Values of density, longitudinal speed of sound, elastic constant C13 and elastic constant C12 for 9 crystals of two elements are given below. They were computed with tblite 0.8.0 using GFN1-xTB.

```
crystal          density (g/cm³)  longitudinal speed of sound (km/s)  C13 (GPa)  C12 (GPa)
Si2Sn (I-4m2)                3.9                                 5.4      60.80         41
CuI (wurtzite)               5.3                                 3.8      37.29         43
SiGe2 (P3m1)                 4.1                                 5.5      43.21         50
CuCl (wurtzite)              3.9                                 4.4      48.34         52
SiSn (P6_3mc)                4.4                                 4.5      43.11         55
TaNb6 (I4/mmm)               9.3                                 4.2      86.56         88
SiC (P-6m2)                  2.9                                11.2      88.93        114
SiC2 (P3m1)                  3.1                                12.2     143.25        138
BN (wurtzite)                3.5                                15.8      76.55        169
```

Among the crystals listed, density is highest for TaNb6 and lowest for SiC, with 9.3 g/cm³ and 2.9 g/cm³ respectively. Crystals with a higher longitudinal speed of sound tend to have a lower density. One exception: longitudinal speed of sound is 15.8 km/s for BN and 11.2 km/s for SiC, while density is 3.5 g/cm³ for BN and 2.9 g/cm³ for SiC, so the density of BN is higher despite its higher longitudinal speed of sound. Mean density: 3.7 g/cm³ for the 5 crystals that contain silicon, 5.5 g/cm³ for the rest.